Crystals of space group R3 that contain antimony: elastic constant C12 and density

The table below lists the elastic constant C12 and density of 9 crystals of space group R3 that contain antimony, all calculated with PET-OMAD-S in UPET 0.3.1.

| crystal | C12 (GPa) | density (g/cm³) |
|---|---|---|
| Ag6SbPS6 | 15.8 | 5.677 |
| Ga7Sb3As4 | 32.7 | 5.465 |
| AlGa7Sb2As6 | 33.0 | 5.674 |
| Ga7Sb3AsP3 | 37.6 | 5.119 |
| Ga7Sb3P4 | 39.1 | 4.989 |
| Ga6SbAs4P | 43.5 | 5.219 |
| Al6SbAs4P | 48.1 | 3.640 |
| Li7SbO6 | 50.5 | 3.414 |
| SrGaSb | 66.0 | 5.161 |

- Ag6SbPS6 has the highest density here, 5.677 g/cm³, while Li7SbO6 has the lowest density, 3.414 g/cm³.
- As a rule of thumb for this table, the elastic constant C12 is lower in crystals whose density is higher.
- Ga6SbAs4P and Ga7Sb3AsP3 go against this. Although Ga6SbAs4P has the higher density of the two, 5.219 g/cm³ against 5.119 g/cm³, its elastic constant C12 is higher, 43.5 GPa against 37.6 GPa.